For 13 crystals of space group Pmm2, the volume per atom and density of states near the Fermi level listed in the table are results of calculations carried out with the unnamed plane-wave code at the r2SCAN level. Only the mean atomic mass is independent of the calculations, being determined by the formula alone.

| crystal | mean atomic mass (u) | volume per atom (Å³) | DOS within 0.2 eV of the Fermi level (states/eV per atom) |
|---|---|---|---|
| ZrNbCN | 53 | 12.1 | 0.7 |
| NbWC2 | 75 | 11.0 | 0.6 |
| HfTi2WSi4 | 71 | 15.6 | 0.5 |
| HfTi2MoN4 | 53 | 10.1 | 0.5 |
| TiWSiGe | 83 | 15.1 | 0.4 |
| CuAu2Pd3Sn2 | 127 | 16.6 | 0.3 |
| NiCuAg4Sb2 | 100 | 17.5 | 0.3 |
| In3Cu2Au2Sn | 123 | 19.5 | 0.3 |
| Zn3Ag3Ge2 | 83 | 16.5 | 0.3 |
| Ag5AuSn2 | 122 | 18.8 | 0.3 |
| NiPdSi2 | 55 | 12.8 | 0.3 |
| RuOsB4 | 56 | 9.1 | 0.2 |
| Ta2NbVN4 | 70 | 10.3 | 0.1 |

On the whole, the volume per atom and the mean atomic mass rise together: where the volume per atom is larger, the mean atomic mass is usually higher too. One departure from the trend concerns ZrNbCN and RuOsB4. Although the volume per atom of ZrNbCN is larger, at 12.1 Å³ compared with 9.1 Å³, its mean atomic mass is lower, 53 u against 56 u.

The 3 crystals that contain tin have a mean volume per atom of 18.3 Å³, compared with 13.0 Å³ for the remainder. The comparison of CuAu2Pd3Sn2 and Zn3Ag3Ge2 is instructive: their volumes per atom, 16.6 Å³ and 16.5 Å³, nearly coincide, yet their mean atomic masses of 127 u and 83 u are clearly apart. The volume per atom spans the range from 9.1 Å³ for RuOsB4 to 19.5 Å³ for In3Cu2Au2Sn.